## Films with (11-20) faces: electron affinity and band gap

Collected below are 10 films with (11-20) faces and their electron affinity and band gap, each value the result of a PBE calculation in the unnamed code.

| crystal | crystal structure | film | electron affinity (eV) | band gap (eV) |
|---|---|---|---|---|
| Y2O3(11-20) | P-3m1 | 9.2 Å | 1.56 | 2.6 |
| LiCuS(11-20) | P6_3/mmc | 9.7 Å | 3.42 | 2.1 |
| ZnSe(11-20) | – | 8 Å, Se at the surface | 3.79 | 2.1 |
| RbLuSO(11-20) | R3m | 5.5 Å | 2.23 | 2.0 |
| AlGaBAs3(11-20) | P3m1 | 3.8 Å | 3.87 | 1.6 |
| SiGe(11-20) | P3m1 | 8.0 Å, H-capped | 3.40 | 1.2 |
| Si3Sn(11-20) | R3m | 10.2 Å, H-capped | 3.60 | 1.0 |
| Si2GeSn(11-20) | R3m | 10.3 Å, H-capped | 3.58 | 1.0 |
| GaAlSb2(11-20) | R3m | 13.2 Å | 3.98 | 0.7 |
| InN(11-20) | wurtzite | 10.7 Å | 4.97 | 0.3 |

Looking at band gap alone, Y2O3(11-20) leads with 2.6 eV, and InN(11-20) trails with 0.3 eV. As a rule, the electron affinity falls as the band gap rises in this table.

The tendency has exceptions, among them ZnSe(11-20) and SiGe(11-20). Although the band gap of ZnSe(11-20) is larger, at 2.1 eV against 1.2 eV, its electron affinity is larger: 3.79 eV against 3.40 eV. A further case is AlGaBAs3(11-20) set beside Si2GeSn(11-20). Here the larger band gap belongs to AlGaBAs3(11-20), 1.6 eV against 1.0 eV, yet AlGaBAs3(11-20) comes out with an electron affinity of 3.87 eV, which is larger than the 3.58 eV of Si2GeSn(11-20).